This update covers 17 crystals with the Heusler structure, with the elastic constant C12 and lattice parameter a of each calculated with PET-OMat-S in UPET 0.3.1.

```
crystal,C12 (GPa),a (Å)
AlCo2Ru,177,5.8416
Ga2CoCu,129,5.8937
CoNi2Sn,162,5.9426
Ni2AgGe,145,5.9683
Ni2CuSb,145,5.9799
MnCo2Sb,126,6.0065
AlGaRu2,154,6.0319
InCo2Ge,104,6.0673
V2ReW,175,6.1181
TiCu2Ag,121,6.1223
VNi2Pb,137,6.1508
V2WMo,169,6.1550
MgZn2Au,91,6.3835
MgCdAg2,64,6.7192
TbGaAg2,72,6.8450
KNa2P,15,7.2693
Ac2ZnGe,32,7.7898
```

None of the other crystals reaches the lattice parameter a of Ac2ZnGe, which is 7.7898 Å, and none goes below that of AlCo2Ru, which is 5.8416 Å. Where the elastic constant C12 is higher, the lattice parameter a is usually smaller. Compare V2ReW with Ga2CoCu. The elastic constant C12 is higher for V2ReW (175 GPa against 129 GPa), but the lattice parameter a of V2ReW is larger (6.1181 Å against 5.8937 Å). The mean lattice parameter a is 5.9503 Å among the 5 crystals that contain cobalt and 6.4611 Å among those that don't.